Surface energy and mean nearest-neighbour distance of films with (001) faces

The following table contains calculated surface energy and mean nearest-neighbour distance for 16 films with (001) faces. The calculations used SevenNet-l3i5 as implemented in SevenNet.

```
crystal       crystal structure    film  surface energy (J/m²)  mean nearest-neighbour distance (Å)
AlPd(001)                 P2_13   7.4 Å                   1.29                                 2.55
NbNO(001)                P2_1/c  10.2 Å                   1.24                                 1.95
NiO(001)              rock salt  12.6 Å                   1.28                                 2.09
La2O3(001)                P-3m1   6.0 Å                   0.63                                 2.43
BaSe(001)             rock salt   9.8 Å                   0.27                                 3.28
YNbO4(001)                 P2/c  10.5 Å                   0.80                                 1.97
FeSi(001)                 P2_13  11.1 Å                   1.80                                 2.31
IrSi(001)                 P2_13   7.1 Å                   0.97                                 2.43
HfNi(001)                  Cmcm  12.0 Å                   1.48                                 2.59
HfO2(001)                P2_1/c  13.2 Å                   1.34                                 2.03
CoIrSi2(001)               P2_1   4.6 Å                   1.21                                 2.35
ZrO2(001)                  Pnma  19.4 Å                   0.70                                 2.02
Sr2NF(001)                Fd-3m   7.9 Å                   0.43                                 2.58
MnFe6(001)                 C2/m  16.9 Å                   2.64                                 2.40
V4GaS8(001)               F-43m   9.6 Å                   0.28                                 2.29
Ni2Mo(001)                 Immm   7.6 Å                   2.74                                 2.53
```

In this table the mean nearest-neighbour distance and the surface energy show no clear relation. The mean nearest-neighbour distance of Sr2NF(001) (2.58 Å) is close to that of Ni2Mo(001) (2.53 Å). Their surface energy, however, differs clearly, at 0.43 J/m² and 2.74 J/m². Of the crystals listed, BaSe(001) has the largest mean nearest-neighbour distance (3.28 Å) and NbNO(001) the smallest (1.95 Å).